This table contains calculated values of surface energy, mean nearest-neighbour distance and band gap for 9 films that contain bismuth. All calculations were done in Quantum ESPRESSO 7.5 using PBEsol.

| crystal | crystal structure | film | surface energy (J/m²) | mean nearest-neighbour distance (Å) | band gap (eV) |
|---|---|---|---|---|---|
| GaBiO3(11-20) | R3c | 5.5 Å | 0.77 | 1.94 | 2.480 |
| LiBiO3(11-20) | R-3c | 8.1 Å | 1.17 | 1.96 | 0.249 |
| BiP(11-20) | R3m | 6.1 Å | 0.64 | 2.59 | 0.263 |
| GaInBiSb(11-20) | R3m | 4.5 Å | 0.33 | 2.70 | 0.876 |
| PtBi2(100) | I4/mmm | 5.1 Å | 0.81 | 2.86 | 0.000 |
| GaBi(001) | P4/nmm | 9.4 Å | 0.28 | 2.89 | 0.000 |
| ScBi(001) | rock salt | 12.0 Å | 0.57 | 2.93 | 0.000 |
| CaBi2(001) | Cmcm | 9.0 Å | 0.59 | 3.12 | 0.000 |
| Rb5Sr2Bi3(100) | I4/mmm | 5.9 Å | 0.23 | 3.53 | 0.323 |

Of all crystals in the table, Rb5Sr2Bi3(100) has the largest mean nearest-neighbour distance, at 3.53 Å. GaBiO3(11-20) has the smallest, at 1.94 Å. Crystals with a larger mean nearest-neighbour distance mostly have a lower surface energy. One exception is PtBi2(100). Its mean nearest-neighbour distance is larger than that of BiP(11-20) (2.86 Å against 2.59 Å), but its surface energy, 0.81 J/m², is higher than that of BiP(11-20), 0.64 J/m². Although GaBiO3(11-20) and LiBiO3(11-20) are close in mean nearest-neighbour distance, at 1.94 Å and 1.96 Å, their surface energy values of 0.77 J/m² and 1.17 J/m² are clearly different.